For 9 crystals of three elements, the maximum zone-centre phonon frequency without LO shift and Young's modulus were calculated with PBE, using VASP 6.6.1. The results are given in the table below.

```
crystal          max. phonon at Γ, no LO shift (cm⁻¹)  Young's modulus (GPa)
CsRbF2 (P4/mmm)                                   160                   28.7
CsNaF2 (P4/mmm)                                   242                   32.8
Cd3SeS2 (P3m1)                                    278                   44.2
Zn5Te3Se2 (R3m)                                   214                   60.9
InNi4Sb (P-6m2)                                   245                   88.6
Ca3ZnO4 (R-3m)                                    525                  104.5
BaTiO3 (R3m)                                      540                  107.6
ZnSiO3 (C2/m)                                     884                  159.8
VWN2 (Imm2)                                       634                  569.8
```

The Young's modulus ranges from 28.7 GPa for CsRbF2 to 569.8 GPa for VWN2. The Young's modulus broadly follows the maximum zone-centre phonon frequency without LO shift: where the maximum zone-centre phonon frequency without LO shift is higher, the Young's modulus is mostly higher too. The tendency does not hold for every pair. For CsNaF2, the maximum zone-centre phonon frequency without LO shift is higher than for Zn5Te3Se2 (242 cm⁻¹ and 214 cm⁻¹), but the Young's modulus is lower (32.8 GPa and 60.9 GPa).